**Crystals of four elements: transverse speed of sound, volume per atom and minimum optical phonon frequency**

Below are transverse speed of sound, volume per atom and minimum optical phonon frequency for 9 crystals of four elements. The values were computed with Stillinger-Weber, using LAMMPS.

<table>
<tr><th>crystal</th><th>structure</th><th>transverse speed of sound (km/s)</th><th>volume per atom (Å³)</th><th>min. optical phonon at Γ (cm⁻¹)</th></tr>
<tr><td>Zn2Cd3Hg3Se8</td><td>Cmm2</td><td>1.976</td><td>26.56</td><td>52.5</td></tr>
<tr><td>ZnCd6Te6Se</td><td>Cm</td><td>1.907</td><td>32.18</td><td>47.8</td></tr>
<tr><td>Cd5HgSe3S3</td><td>P3m1</td><td>2.396</td><td>26.30</td><td>34.4</td></tr>
<tr><td>ZnCdHgTe3</td><td>Imm2</td><td>1.641</td><td>31.90</td><td>48.5</td></tr>
<tr><td>Zn2Cd4SeS5</td><td>P3m1</td><td>2.782</td><td>23.39</td><td>41.0</td></tr>
<tr><td>ZnCd3SeS3</td><td>Pm</td><td>2.812</td><td>24.29</td><td>88.7</td></tr>
<tr><td>Zn3Cd2Te3Se2</td><td>Cm</td><td>2.119</td><td>28.03</td><td>63.0</td></tr>
<tr><td>Cd2Hg3Se2S3</td><td>R3m</td><td>2.003</td><td>26.16</td><td>32.6</td></tr>
<tr><td>Zn2Cd3HgTe6</td><td>Cm</td><td>1.765</td><td>31.96</td><td>44.7</td></tr>
</table>

In most cases, the larger the volume per atom, the lower the transverse speed of sound. Compare ZnCd6Te6Se and ZnCdHgTe3: volume per atom 32.18 Å³ against 31.90 Å³, transverse speed of sound 1.907 km/s against 1.641 km/s. Here the larger volume per atom comes with a transverse speed of sound that is higher.

The volume per atom of ZnCd6Te6Se, 32.18 Å³, is the largest in the table. That of Zn2Cd4SeS5, 23.39 Å³, is the smallest. The mean volume per atom is 31.02 Å³ among the 4 crystals that contain tellurium and 25.34 Å³ among the others.